## Point defects in crystals that contain silicon: defect formation energy and maximum shift of a host atom

Below are defect formation energy and maximum shift of a host atom of 12 point defects in crystals that contain silicon. None of the values is measured. They were computed in MACE with MACE-MPA-0.

| crystal | crystal structure | defect | defect formation energy (eV) | max. shift of a host atom (Å) |
|---|---|---|---|---|
| CoNiSi4 | R-3m | Si-on-Ni antisite, cell of 24 atoms | 2.97 | 0.09 |
| Si7SnC8 | Pm | H interstitial, cell of 33 atoms | 1.32 | 0.17 |
| Ni3PtSi4 | Pm | Si-on-Ni antisite (site 2 of 3), cell of 32 atoms | 2.25 | 0.17 |
| SiGeO4 | Cmmm | Si vacancy, cell of 23 atoms | 13.44 | 0.18 |
| Ge2SiN4 | I-42d | Li interstitial, cell of 29 atoms | 1.05 | 0.19 |
| Hf3Si3N8 | R3 | H interstitial, cell of 29 atoms | -0.20 | 0.23 |
| NiPt3Si4 | Pm | Ni interstitial, cell of 33 atoms | 0.42 | 0.29 |
| SiGe3 | Cm | Ge vacancy (site 8 of 9), cell of 35 atoms | 1.88 | 0.49 |
| Si4Ge3Sn3 | R3m | Sn vacancy (next to 3 Ge and 1 Si), cell of 29 atoms | 1.30 | 0.57 |
| SiPbC2 | P3m1 | Si-on-C antisite (site 6 of 6), cell of 36 atoms | -0.37 | 0.59 |
| TiTaSi2 | R-3m | Ti interstitial, cell of 29 atoms | 0.04 | 1.17 |
| CoNi3Si8 | Pm-3m | Co interstitial, cell of 25 atoms | 0.01 | 2.64 |

The Si vacancy in SiGeO4 has the highest defect formation energy in the table: 13.44 eV. The Si-on-C antisite in SiPbC2 has the lowest: -0.37 eV. The trend is negative. A larger maximum shift of a host atom usually comes with a lower defect formation energy.

The trend fails for the Ge vacancy in SiGe3 and the Li interstitial in Ge2SiN4. By maximum shift of a host atom, the Ge vacancy in SiGe3 is ahead: 0.49 Å against 0.19 Å. By defect formation energy, the result is higher for the Ge vacancy in SiGe3: 1.88 eV against 1.05 eV. One more case is the Sn vacancy in Si4Ge3Sn3 against the H interstitial in Hf3Si3N8. For maximum shift of a host atom, the Sn vacancy in Si4Ge3Sn3 has 0.57 Å and the H interstitial in Hf3Si3N8 has 0.23 Å. For defect formation energy, the Sn vacancy in Si4Ge3Sn3 has 1.30 eV and the H interstitial in Hf3Si3N8 has -0.20 eV. The Sn vacancy in Si4Ge3Sn3 thus combines the larger maximum shift of a host atom with the higher defect formation energy. Split the table by whether the crystals contain germanium. The 4 that do average 4.42 eV in defect formation energy. The rest average 0.81 eV. Defects are treated as neutral. The reference for exchanged atoms is the pure elements.